Shear modulus, mean nearest-neighbour distance and Debye temperature for a set of crystals that contain molybdenum

The following table collects the calculated shear modulus, mean nearest-neighbour distance and Debye temperature of 10 crystals that contain molybdenum. The calculations were carried out in UPET at the PET-OMat-S level.

```
crystal      structure  shear modulus (GPa)  mean nearest-neighbour distance (Å)  elastic Debye temperature (K)
Ti3Ru2Mo        P4/mmm                73.03                                 2.68                         405.51
Hf2WMoN4          C2/m               162.91                                 2.22                         525.52
CrMoC2            R-3m               135.16                                 2.10                         663.70
NiMoO4            Cmcm                40.46                                 1.82                         415.20
MoP2O8            Pnnm                36.68                                 1.57                         476.95
Ti5MoC6           C2/m               179.09                                 2.16                         864.66
VMoAs2            P3m1                95.84                                 2.52                         461.50
CrAlMo4N6           R3               163.10                                 2.08                         709.64
AlMo3            Pm-3n                96.69                                 2.55                         450.53
NiCu2Ru3Mo2       C222                65.24                                 2.61                         351.71
```

With respect to the shear modulus, the extremes are Ti5MoC6 at 179.09 GPa and MoP2O8 at 36.68 GPa. The Debye temperature and the shear modulus tend to rise together across the table. An exception is MoP2O8 compared with Ti3Ru2Mo. Although MoP2O8 has the higher Debye temperature, 476.95 K against 405.51 K, its shear modulus of 36.68 GPa is lower than the 73.03 GPa of Ti3Ru2Mo.